# Density, band gap and lattice parameter a across crystals of space group P2/m that contain bromine

Using VASP at the PBE+D3(BJ) level, we have calculated the density, band gap and lattice parameter a of 13 crystals of space group P2/m that contain bromine, and the table below sets them side by side.

| crystal | density (g/cm³) | band gap (eV) | a (Å) |
|---|---|---|---|
| GaCuBr4 | 5.07 | 0.295 | 6.10 |
| NbAlAs2Br2 | 5.40 | 0.000 | 6.26 |
| TaSbBr8 | 5.00 | 0.350 | 6.15 |
| ScAgBr4 | 4.64 | 1.345 | 6.20 |
| MgZnBr4 | 4.40 | 3.300 | 6.24 |
| NbInP2Br2 | 4.88 | 0.000 | 6.07 |
| ZrTiAs2Br2 | 5.45 | 0.000 | 6.13 |
| Al2PBrCl2 | 2.49 | 1.934 | 6.66 |
| TaBiBr8 | 5.35 | 0.580 | 6.21 |
| ZrHfAs2Br2 | 6.76 | 0.000 | 6.23 |
| CaCdBr4 | 4.30 | 2.986 | 6.29 |
| AgSbBr4 | 5.05 | 1.364 | 6.24 |
| Mg2Br3Cl | 3.53 | 4.601 | 8.94 |

The density ranges from 2.49 g/cm³ for Al2PBrCl2 up to 6.76 g/cm³ for ZrHfAs2Br2. We can see a general tendency here: where the density is higher, the band gap is mostly smaller. TaBiBr8 is one case that doesn't fit. Its density of 5.35 g/cm³ is higher than the 4.88 g/cm³ of NbInP2Br2. Its band gap of 0.580 eV is larger than the 0.000 eV of NbInP2Br2. Averaging over the 3 crystals that contain arsenic, we obtain a density of 5.87 g/cm³, whereas the rest of the table gives 4.47 g/cm³. The band gaps obtained with PBE+D3(BJ) generally fall below the measured ones.